Calculated minimum optical phonon frequency and Poisson's ratio for crystals of space group I4mm

Calculations with PBEsol in VASP gave the minimum optical phonon frequency and Poisson's ratio of 18 crystals of space group I4mm shown in the table. The column for mean atomic mass is computed from the formula alone.

| crystal | mean atomic mass (u) | min. optical phonon at Γ (cm⁻¹) | Poisson's ratio |
|---|---|---|---|
| CrAlMo | 58.3 | 203.2 | 0.294 |
| Nb2V2Si4As3P | 54.6 | 117.0 | 0.231 |
| AlFeMo | 59.6 | 248.0 | 0.277 |
| YCdPt | 132.1 | 89.2 | 0.351 |
| Ti2NbC2N | 37.8 | 210.3 | 0.213 |
| Zr2NbCN2 | 52.6 | 163.1 | 0.241 |
| Y2Sc4InN7 | 40.8 | 85.4 | 0.220 |
| SnPb2Se2S | 120.5 | 27.6 | 0.271 |
| HfTiAg | 111.4 | 111.2 | 0.316 |
| YNbPd | 96.1 | 111.9 | 0.322 |
| Ti2NbCN2 | 38.1 | 186.9 | 0.226 |
| Hf2MoC2N | 81.8 | 125.9 | 0.239 |
| AlCu2Ag2 | 74.0 | 96.0 | 0.366 |
| ScAlGaN3 | 30.6 | 137.0 | 0.217 |
| BaGa3Pt | 108.3 | 72.5 | 0.312 |
| CaLaAlO4 | 38.6 | 133.8 | 0.269 |
| Hf2NbCN2 | 81.7 | 130.1 | 0.243 |
| Cd2SnSe2S | 88.9 | 21.2 | 0.324 |

The data show a general tendency for mean atomic mass to increase as Poisson's ratio increases. AlCu2Ag2 and SnPb2Se2S do not follow this tendency. The Poisson's ratio of AlCu2Ag2 is higher (0.366 vs. 0.271), yet its mean atomic mass is lower than that of SnPb2Se2S (74.0 u vs. 120.5 u). Some of these crystals exist only on paper. Calculations of this kind cannot show which of them can be made.